This table holds calculated ionisation energy and band gap for 8 films that contain lithium. The method was PBE, and the program CP2K. Structural relaxation had been carried out earlier with r2SCAN, not with the method of these calculations.

| crystal | crystal structure | film | ionisation energy (eV) | band gap (eV) |
|---|---|---|---|---|
| LiF(110) | rock salt | 10.1 Å | 7.1 | 6.168 |
| Li2TiF6(001) | P4_2/mnm | 13.6 Å | 8.3 | 4.582 |
| Li2SiO3(110) | Cmc2_1 | 9.2 Å | 6.9 | 4.466 |
| Li3Al2GaO6(010) | C2/m | 8.5 Å | 6.1 | 3.443 |
| CsLiS(11-20) | P6_3/mmc | 8.5 Å | 3.6 | 2.071 |
| LiMgAs(110) | half-Heusler | 8.8 Å | 4.7 | 1.516 |
| Li2VO2F(110) | C2/m | 7.9 Å | 3.2 | 0.501 |
| LiNbO2(11-20) | P6_3/mmc | 7.2 Å | 3.0 | 0.415 |

In general, the band gap is larger where the ionisation energy is higher. Li2TiF6(001) and LiF(110) do not follow the tendency. The ionisation energy is 8.3 eV for Li2TiF6(001) and 7.1 eV for LiF(110), so higher for Li2TiF6(001), while the band gap of Li2TiF6(001) (4.582 eV) is smaller than that of LiF(110) (6.168 eV).